### Values of maximum atomic spin moment and density of states at the Fermi level in crystals that contain selenium

The table lists the maximum atomic spin moment and density of states at the Fermi level of 8 crystals that contain selenium, calculated with PBEsol in the unnamed code.

```
crystal            max. spin moment of an atom (μB)  DOS at the Fermi level (states/eV per atom)
Ti2MnSe2S2 (C2/m)                             3.260                                        0.485
Co3Se4 (C2/m)                                 0.186                                        0.765
K2CoSe2 (Ibam)                                2.137                                        0.814
Rb2CoSe2 (Ibam)                               2.146                                        0.834
Fe3Se4 (C2/m)                                 1.142                                        0.918
VAgSe2 (R-3m)                                 1.755                                        1.058
LiVSe2 (R-3m)                                 1.800                                        1.468
NaVSe2 (R-3m)                                 1.815                                        1.559
```

The density of states at the Fermi level does not follow the maximum atomic spin moment in any evident manner here. The mean density of states at the Fermi level is 1.362 states/eV per atom for the 3 crystals that contain vanadium and 0.763 states/eV per atom for all other crystals in the table.